Calculated values (PBE, VASP) of the effective hole mass and minimum direct gap are tabulated for 15 crystals of space group C2/m.

```
crystal,hole mass (mₑ),minimum direct gap (eV)
GeSn3O8,1.5,0.6
Nb2Cu2O7,3.2,1.0
Sc3AlN4,0.4,1.3
HfZnTl2S4,0.6,1.4
Hf2SiGeO8,1.8,1.5
HfTi3O8,2.9,1.9
HfSiSn2O8,1.7,2.1
K2LaLuS4,0.7,2.6
NaSc2AgO4,1.8,2.8
Sr4AlSbO8,2.6,2.8
KHf2BiO6,0.7,3.3
LaScO3,1.9,3.9
TaAlO4,2.8,4.4
K4NaCl5,1.7,5.0
CsRbLi4Cl6,1.3,5.2
```

In this set, the minimum direct gap and the effective hole mass appear unrelated. CsRbLi4Cl6 has the largest minimum direct gap (5.2 eV) and GeSn3O8 the smallest minimum direct gap (0.6 eV).